Density, minimum direct gap and volume per atom for a set of crystals of two elements

The density, minimum direct gap and volume per atom given here for 6 crystals of two elements are calculated values, obtained with PBE in the unnamed plane-wave code.

```
crystal         density (g/cm³)  minimum direct gap (eV)  volume per atom (Å³)
Mg3Sb2 (Pn-3m)              3.5                      0.4                29.671
In2S3 (R-3)                 4.5                      0.5                23.893
Si7Ge (Pmm2)                2.7                      0.7                20.809
BaH2 (Pnma)                 4.2                      3.4                18.535
SiO2 (P1)                   1.9                      5.6                17.470
LaF3 (Pnma)                 5.5                      6.2                14.707
```

The volume per atom ranges from 14.707 Å³ for LaF3 to 29.671 Å³ for Mg3Sb2. The order of the crystals by volume per atom is the exact reverse of their order by minimum direct gap.